Calculated formation energy, band gap and volume per atom across crystals that contain lithium

We run SIESTA 5.4.2 with optB88-vdW on 15 crystals that contain lithium and report their calculated formation energy, band gap and volume per atom in the table. The formula alone fixes the mean atomic mass, so the calculations do not affect it.

| crystal | mean atomic mass (u) | formation energy (eV/atom) | band gap (eV) | volume per atom (Å³) |
|---|---|---|---|---|
| Li2Au3H6 (C2/m) | 55.53 | 0.02 | 0.0 | 12.208 |
| Na2Li (I4/mcm) | 17.64 | 0.05 | 0.0 | 31.399 |
| LiInO (Pma2) | 45.92 | -1.36 | 0.0 | 16.481 |
| LiScZn4Ge4 (P4mm) | 60.39 | -0.09 | 0.0 | 18.759 |
| LiBiO3 (R-3) | 52.78 | -1.30 | 0.7 | 13.061 |
| Li2HgSnSe3S (Cm) | 75.27 | -0.81 | 0.8 | 26.163 |
| LiAlO2 (P3m1) | 16.48 | -2.81 | 1.9 | 10.318 |
| LiLaH2F2 (R3m) | 30.98 | -2.25 | 2.6 | 12.376 |
| Li2AgI3 (Cmc2_1) | 83.74 | -1.23 | 3.1 | 34.265 |
| Li8S3O (Pm-3m) | 13.97 | -1.60 | 3.2 | 13.887 |
| LiLuH2F2 (R3m) | 36.99 | -2.15 | 3.8 | 12.077 |
| LiScO2 (P6_3/mmc) | 20.97 | -3.20 | 3.8 | 12.654 |
| LiScO2 (P4_12_12) | 20.97 | -3.20 | 4.3 | 13.176 |
| LiAlO2 (R3m) | 16.48 | -3.00 | 5.4 | 9.156 |
| LiCl (rock salt) | 21.20 | -2.15 | 6.4 | 17.040 |

Splitting the table, we find a mean formation energy of -2.35 eV/atom for the 7 crystals that contain oxygen and of -1.08 eV/atom for all others. Crystals with a larger band gap mostly have a lower formation energy. An exception is LiCl, whose band gap of 6.4 eV is larger than that of LiScO2 (P6_3/mmc) (3.8 eV), while its formation energy, -2.15 eV/atom, is higher than that of LiScO2 (P6_3/mmc), -3.20 eV/atom.